# Table of density of states near the Fermi level and substitution energy, point defects in crystals that contain scandium

Listed: density of states near the Fermi level and substitution energy of 8 point defects in crystals that contain scandium. All values were calculated with PBEsol in GPAW.

```
crystal     crystal structure                      defect  DOS within 0.4 eV of the Fermi level (states/eV per atom)  substitution energy (eV)
NaLi6Sc                  R-3m  Zn-doped, cell of 32 atoms                                                       0.76                      -0.8
ScCo2Si2               I4/mmm  Ni-doped, cell of 25 atoms                                                       0.58                       0.1
ScCd3                P6_3/mmc  Lu-doped, cell of 24 atoms                                                       0.56                       0.1
ScInCu2               Heusler  Pt-doped, cell of 32 atoms                                                       0.39                      -1.1
ScTaGe2Te2               P4mm  Bi-doped, cell of 24 atoms                                                       0.33                       1.2
ScTaPd6                P4/mmm  Cd-doped, cell of 32 atoms                                                       0.14                       1.5
ScTaB4                   Pmmm  Zr-doped, cell of 24 atoms                                                       0.14                       0.1
YSc2N3                  P-3m1  Se-doped, cell of 24 atoms                                                       0.09                       2.1
```

A tendency is seen for the substitution energy to be lower in crystals whose density of states near the Fermi level is higher. Ni-doped ScCo2Si2 and Pt-doped ScInCu2 run against this. Ni-doped ScCo2Si2 has the higher density of states near the Fermi level (0.58 states/eV per atom against 0.39 states/eV per atom), but its substitution energy, 0.1 eV, is higher than the -1.1 eV of Pt-doped ScInCu2. Se-doped YSc2N3 has the highest substitution energy (2.1 eV) and Pt-doped ScInCu2 the lowest substitution energy (-1.1 eV). All defects were taken as neutral. Their energies refer to atoms exchanged with the pure elements.